The table below holds the density of states near the Fermi level, surface energy, work function and mean nearest-neighbour distance for 10 films with (010) faces that contain germanium. All values are computed with PBEsol in VASP.

| crystal | crystal structure | film | DOS within 0.2 eV of the Fermi level (states/eV per atom) | surface energy (J/m²) | work function (eV) | mean nearest-neighbour distance (Å) |
|---|---|---|---|---|---|---|
| Ca2AgGe(010) | Amm2 | 3.9 Å | 0.633 | 0.7 | 2.378 | 2.7749 |
| Na6ZnGe2(010) | C2/m | 7.8 Å | 0.376 | 0.5 | 3.095 | 2.7723 |
| TiNbGe2(010) | Cmmm | 9.4 Å | 0.675 | 1.2 | 3.828 | 2.6047 |
| TiGe2(010) | Fddd | 10.8 Å | 0.537 | 1.6 | 4.626 | 2.5998 |
| W3Si4Ge2(010) | Fmm2 | 6.9 Å | 0.711 | 2.1 | 4.402 | 2.5417 |
| HfTiSiGe(010) | P2_1/m | 5.5 Å | 0.490 | 1.9 | 3.979 | 2.5240 |
| NiGe(010) | Pnma | 5.2 Å | 0.494 | 1.7 | 4.582 | 2.3114 |
| CoCuSiGe(010) | Pmc2_1 | 5.7 Å | 0.761 | 1.7 | 4.141 | 2.3108 |
| Ni2SiGe(010) | Pmn2_1 | 10.5 Å | 0.429 | 1.9 | 4.714 | 2.3050 |
| RuGeO4(010) | Cmmm | 9.5 Å | 0.589 | 1.5 | 6.196 | 1.8916 |

The mean nearest-neighbour distance ranges from 1.8916 Å for RuGeO4(010) up to 2.7749 Å for Ca2AgGe(010). As a rule, the mean nearest-neighbour distance is smaller where the work function is larger, though not in every case. Against this tendency, the mean nearest-neighbour distance of TiGe2(010) (2.5998 Å) is larger than that of CoCuSiGe(010) (2.3108 Å), although TiGe2(010) has a larger work function (4.626 eV against 4.141 eV).